We calculate the layer spacing, ionisation energy and band gap of 7 sheets that contain bromine with r2SCAN+D3(BJ) in the unnamed plane-wave code, and the table below gives the results.

\begin{tabular}{lrrrr}
\hline
crystal & form & layer spacing (Å) & ionisation energy (eV) & band gap (eV) \\
\hline
AuBr & 5 layers & 6.2227 & 5.5 & 1.925 \\
Nb2SeS3Br4 & 2 layers & 6.4971 & 5.8 & 1.555 \\
NbBr2O & 2 layers & 6.7590 & 5.9 & 1.120 \\
IrBr3 & 2 layers & 6.0430 & 6.0 & 1.966 \\
CaHBr & 2 layers & 8.0067 & 7.2 & 4.677 \\
BiBrO & 3 layers & 8.2546 & 7.4 & 2.629 \\
CdBr2 & parallel, Br over a deeper Br & 6.3210 & 7.6 & 3.749 \\
\hline
\end{tabular}

As a tendency, the table pairs a larger band gap with a higher ionisation energy. AuBr and NbBr2O go against this tendency. The band gap of AuBr is larger (1.925 eV against 1.120 eV), yet its ionisation energy is lower (5.5 eV against 5.9 eV). The ionisation energy ranges from 5.5 eV for AuBr to 7.6 eV for CdBr2.